### Computed mean nearest-neighbour distance and surface energy for a set of films with (001) faces

The table lists the mean nearest-neighbour distance and surface energy of 12 films with (001) faces, which I calculated with PET-OMat-S in UPET 0.3.1.

| crystal | crystal structure | film | mean nearest-neighbour distance (Å) | surface energy (J/m²) |
|---|---|---|---|---|
| IrTe2(001) | C2/m | 9.0 Å | 2.61 | 0.718 |
| HfSnSe4(001) | I4_1/a | 10.3 Å | 2.66 | 0.334 |
| PbS(001) | rock salt | 14.8 Å | 2.86 | 0.198 |
| Fe2MoB4(001) | Immm | 12.6 Å | 1.94 | 2.394 |
| Co2SiGe(001) | P2_1 | 9.0 Å | 2.29 | 1.735 |
| HfVN2(001) | Pmmn | 15.3 Å | 2.13 | 1.750 |
| Li(001) | fcc | 19.4 Å | 3.05 | 0.437 |
| Y(001) | fcc | 5.0 Å | 3.46 | 0.776 |
| WSiGe(001) | Cmcm | 9.3 Å | 2.58 | 1.671 |
| Co2P(001) | Pnma | 6.5 Å | 2.19 | 1.821 |
| Ni(001) | fcc | 12.1 Å | 2.46 | 2.444 |
| FeMoSi2(001) | P2_1 | 14.0 Å | 2.36 | 2.374 |

At the top of the range in surface energy is Ni(001) with 2.444 J/m², at the bottom PbS(001) with 0.198 J/m². As a tendency, the crystals whose mean nearest-neighbour distance is larger have a lower surface energy. An exception to this tendency: Ni(001) has a mean nearest-neighbour distance of 2.46 Å, above the 2.13 Å of HfVN2(001), but its surface energy (2.444 J/m²) is higher than that of HfVN2(001) (1.750 J/m²). I find a further exception in HfSnSe4(001) and Y(001). For HfSnSe4(001) I get a mean nearest-neighbour distance of 2.66 Å and a surface energy of 0.334 J/m², whereas Y(001), with the larger mean nearest-neighbour distance of 3.46 Å, has a surface energy of 0.776 J/m², which is higher.